## Table of degree of spin polarisation near the Fermi level, density of states near the Fermi level and maximum atomic spin moment for crystals that contain calcium

Listed below are the calculated degree of spin polarisation near the Fermi level, density of states near the Fermi level and maximum atomic spin moment of 13 crystals that contain calcium. All values come from PBE calculations carried out in FLEUR MaX-R8.1. Before these calculations, the structures were relaxed with PBEsol. Whether all of these crystals can actually be made is not settled by calculations of this kind, and some exist only on paper.

| crystal | degree of spin polarisation (%) | DOS within 0.2 eV of the Fermi level (states/eV per atom) | max. spin moment of an atom (μB) |
|---|---|---|---|
| CaNi5 (P6/mmm) | 41.26 | 1.182 | 0.477 |
| CaCoNiAs2 (I-4m2) | 35.37 | 0.737 | 0.719 |
| Ca3Ce3Sn2 (Pmmm) | 52.57 | 2.219 | 1.058 |
| CaCoO2 (P4/mmm) | 72.35 | 0.747 | 1.459 |
| CaScFe4 (F-43m) | 21.75 | 0.864 | 1.656 |
| CaHfFe4 (F-43m) | 22.27 | 0.791 | 1.684 |
| CaZrFe4 (F-43m) | 15.90 | 0.758 | 1.700 |
| CaLa2CrO6 (R-3) | 100.00 | 0.575 | 1.753 |
| CaTaFe4 (F-43m) | 17.47 | 0.733 | 1.772 |
| CaY2CrO6 (R-3) | 100.00 | 0.564 | 1.780 |
| CaLu2CrO6 (R-3) | 100.00 | 0.536 | 1.800 |
| CaMnSi (P4/nmm) | 4.95 | 0.738 | 1.956 |
| Ca2FeCuO4 (P4/mmm) | 53.46 | 0.395 | 2.616 |

In most cases, the crystals with a larger maximum atomic spin moment are those with a lower density of states near the Fermi level. One exception concerns CaHfFe4 and CaCoNiAs2. The maximum atomic spin moment is larger for CaHfFe4 (1.684 μB) than for CaCoNiAs2 (0.719 μB), while the density of states near the Fermi level of CaHfFe4, at 0.791 states/eV per atom, is higher than that of CaCoNiAs2, at 0.737 states/eV per atom.